My calculations with PBE in VASP gave the density of states near the Fermi level, mean nearest-neighbour distance and net spin moment per atom of the 14 crystals of four elements shown in the table.

| crystal | structure | DOS within 0.2 eV of the Fermi level (states/eV per atom) | mean nearest-neighbour distance (Å) | net moment per atom (μB) |
|---|---|---|---|---|
| KTi2FeO6 | P4/mmm | 0.19 | 2.0771 | 0.500 |
| YTiAl2O6 | P-3m1 | 0.27 | 1.9353 | 0.100 |
| La2AlRuO6 | P4/mmm | 0.28 | 2.0790 | 0.077 |
| Sr2NbRuO6 | I4/m | 0.34 | 2.1318 | 0.100 |
| CaFeCO2 | P4/mmm | 0.35 | 2.0466 | 0.340 |
| Sr2CoWS6 | Fm-3m | 0.47 | 2.5302 | 0.128 |
| Sr2MnPtO6 | P4/mmm | 0.57 | 2.1052 | 0.318 |
| Ga2Fe3Co3Ag2 | P4mm | 0.62 | 2.5618 | 1.246 |
| MnAlCoSn | F-43m | 0.62 | 2.7037 | 1.077 |
| Mn2InNi4Sb | R-3m | 0.64 | 2.5932 | 1.039 |
| Mn4AlInC2 | P-6m2 | 0.67 | 2.1715 | 0.980 |
| AlFe6SbN2 | Fm-3m | 0.98 | 2.0868 | 1.078 |
| Fe3GeS4O | P-6m2 | 1.05 | 2.2225 | 1.236 |
| CrNiPdPt | Cmmm | 1.21 | 2.5978 | 0.587 |

The density of states near the Fermi level ranges from 0.19 states/eV per atom for KTi2FeO6 to 1.21 states/eV per atom for CrNiPdPt. Crystals with a larger net spin moment per atom mostly have a higher density of states near the Fermi level as well, though this is a tendency and not a strict rule. I noticed at least one case that does not fit. With 1.246 μB, the net spin moment per atom of Ga2Fe3Co3Ag2 is larger than the 0.587 μB of CrNiPdPt, but the density of states near the Fermi level of Ga2Fe3Co3Ag2 is lower, at 0.62 states/eV per atom against 1.21 states/eV per atom.